**Minimum direct gap and volume per atom for crystals that contain arsenic**

This table collects calculated minimum direct gap and volume per atom for 9 crystals that contain arsenic, obtained with PBEsol+D3(BJ) as implemented in SIESTA. From the formula alone follows the mean atomic mass, so this column is not a calculated result.

```
crystal       structure  minimum direct gap (eV)  volume per atom (Å³)  mean atomic mass (u)
Ga2InAs3           Imm2                      0.2                 24.21                  79.8
AlHgAsSe            R3m                      0.5                 24.99                  95.4
Al2BAs3           I-4m2                      1.0                 19.44                  48.3
AlGa6As5P2           Cm                      1.2                 21.78                  63.0
Al3Ga2As5         I-4m2                      1.3                 22.67                  59.5
ZnAlAsSe            R3m                      1.7                 22.44                  61.6
CaMg2As2          P-3m1                      1.7                 22.20                  47.7
AlAs           wurtzite                      1.9                 22.70                  51.0
BAs         zinc blende                      3.4                 13.60                  42.9
```

There is a tendency for the mean atomic mass to be higher where the volume per atom is larger. Compared with AlGa6As5P2, AlAs has the larger volume per atom (22.70 Å³ against 21.78 Å³), but its mean atomic mass, 51.0 u, is lower than the 63.0 u of AlGa6As5P2. For volume per atom, the extremes are AlHgAsSe with 24.99 Å³ and BAs with 13.60 Å³.